Calculated minimum direct gaps of crystals of space group P4/mmm

Below are 8 crystals of space group P4/mmm. The minimum direct gaps in the table come from PBE0@PBE calculations run in GPAW. Before these calculations, the structures had been relaxed with LDA. The mean atomic mass is not a calculated result. It follows directly from the chemical formula.

| crystal | mean atomic mass (u) | minimum direct gap (eV) |
|---|---|---|
| Li2TaNbO6 | 38.4 | 4.666 |
| Na2TaNbO6 | 41.6 | 4.642 |
| Cs2TaNbO6 | 63.6 | 3.763 |
| CsPbBr2F | 103.8 | 3.037 |
| K2TaNbO6 | 44.8 | 4.585 |
| BaSrZr2O6 | 50.3 | 6.166 |
| ZrHf2Ge3O9 | 54.0 | 3.657 |
| Rb2TaNbO6 | 54.1 | 4.517 |

Of all entries, BaSrZr2O6 has the largest minimum direct gap (6.166 eV), while the minimum direct gap of CsPbBr2F is smallest (3.037 eV). The mean atomic mass and the minimum direct gap tend to move in opposite directions in this table. An exception to this is BaSrZr2O6 compared with Na2TaNbO6. Its mean atomic mass is higher (50.3 u against 41.6 u), and still its minimum direct gap (6.166 eV) is larger than that of Na2TaNbO6 (4.642 eV).